Listed below are 18 films with (110) faces with their electron affinity, ionisation energy, band gap and mean nearest-neighbour distance, as calculated with WC in SIESTA.

| crystal | crystal structure | film | electron affinity (eV) | ionisation energy (eV) | band gap (eV) | mean nearest-neighbour distance (Å) |
|---|---|---|---|---|---|---|
| CdO(110) | – | 9 Å, Cd at the surface | 5.2 | 5.760 | 0.59 | 2.149 |
| NbBO4(110) | I4_1/amd | 8.7 Å | 5.1 | 7.745 | 2.60 | 1.575 |
| ZnF2(110) | rutile | 6.7 Å | 4.9 | 8.640 | 3.76 | 1.974 |
| TlCuSe2(110) | I-42d | 4.1 Å | 4.7 | 4.992 | 0.27 | 2.432 |
| YVO4(110) | I4_1/amd | 10.1 Å | 4.6 | 7.336 | 2.71 | 1.804 |
| LiAgF2(110) | Pmn2_1 | 8.5 Å | 4.6 | 6.440 | 1.81 | 1.939 |
| BaPbTe2(110) | – | 10 Å, Pb at the surface | 4.5 | 5.335 | 0.83 | 3.216 |
| CdS(110) | zinc blende | 12.4 Å | 4.3 | 5.937 | 1.64 | 2.493 |
| Mg2Cd3O5(110) | – | 9 Å, Mg at the surface | 4.2 | 5.190 | 0.95 | 2.053 |
| SnS(110) | Pnma | 7.5 Å | 4.1 | 5.115 | 1.05 | 2.645 |
| GaCuSe2(110) | I-42d | 7.9 Å | 3.9 | 5.182 | 1.23 | 2.390 |
| GaAs(110) | zinc blende | 8.0 Å | 3.9 | 4.901 | 1.04 | 2.457 |
| CdCN2(110) | I-42d | 6.9 Å | 3.4 | 6.043 | 2.65 | 1.471 |
| LiZnP(110) | half-Heusler | 14.2 Å | 3.0 | 4.004 | 1.04 | 2.444 |
| Sr2SnO4(110) | Cmce | 7.8 Å | 2.5 | 4.874 | 2.36 | 2.129 |
| SrTe(110) | rock salt | 11.9 Å | 2.2 | 3.702 | 1.55 | 3.243 |
| BaSrTe2(110) | – | 10 Å, Sr at the surface | 2.0 | 4.052 | 2.09 | 3.272 |
| K2IBr(110) | P4/mmm | 5.9 Å | 1.2 | 5.077 | 3.86 | 3.365 |

A higher ionisation energy mostly went together with a larger electron affinity. An exception was CdCN2(110): its ionisation energy of 6.043 eV was higher than the 4.992 eV of TlCuSe2(110), yet its electron affinity, 3.4 eV, was smaller than that of TlCuSe2(110), 4.7 eV. Taken separately, the 3 crystals that contain strontium averaged 4.209 eV in ionisation energy, while the others averaged 5.846 eV.